Calculated effective hole mass, effective electron mass and band gap for crystals of space group R3m

The table below gives the effective hole mass, effective electron mass and band gap of 6 crystals of space group R3m, as calculated with PBEsol+D3 in SIESTA 5.4.2. Before these calculations, the structures were relaxed with PBEsol. Unlike the other columns, the mean atomic mass follows from the formula and not from the calculations.

| crystal | hole mass (mₑ) | electron mass (mₑ) | mean atomic mass (u) | band gap (eV) |
|---|---|---|---|---|
| Si6SnC7 | 0.587 | 0.40 | 26.5 | 0.37 |
| Si4Ge3SnC8 | 0.451 | 0.32 | 34.1 | 1.17 |
| Si4GeSn3C8 | 0.449 | 0.31 | 39.8 | 0.80 |
| Al5As3P2 | 0.301 | 0.32 | 42.2 | 1.22 |
| Al3In2SbAs4 | 0.153 | 0.05 | 73.2 | 0.45 |
| Al3Ga2Sb4As | 0.114 | 0.10 | 78.2 | 0.33 |

Sorting by mean atomic mass gives exactly the reverse of the order obtained by sorting by effective hole mass, with no exception. With PBEsol+D3, band gaps are usually found to be smaller than the measured values.